Using GPAW with HSE06@PBE, we calculated the electron affinity, ionisation energy and band gap for 10 sheets that contain mercury. The table shows what came out. The calculations start from structures that had already been relaxed with PBE+D3(BJ).

```
crystal              form  electron affinity (eV)  ionisation energy (eV)  band gap (eV)
HgSO4            2 layers                   4.743                     8.4           3.68
Cd3HgBr3Cl5  single layer                   4.312                     8.2           3.88
Hg3B2O6          2 layers                   3.280                     7.9           4.63
HgSnSe2          2 layers                   4.394                     5.8           1.39
Hg2GeO4      single layer                   4.069                     8.2           4.14
Hg2SiO4      single layer                   3.498                     8.0           4.49
CdHgBr4          2 layers                   4.612                     7.7           3.12
HgSbS3           2 layers                   4.859                     6.7           1.85
MgHgI4           2 layers                   4.047                     6.8           2.71
Cd2HgCl6     single layer                   4.436                     8.6           4.21
```

As a rule of thumb for this table, the ionisation energy is higher in crystals whose band gap is larger. The tendency does not hold everywhere. Compare Hg3B2O6 and HgSO4: the band gap is 4.63 eV for Hg3B2O6 and 3.68 eV for HgSO4, while the ionisation energy is 7.9 eV for Hg3B2O6 and 8.4 eV for HgSO4, so the ionisation energy of Hg3B2O6 is lower.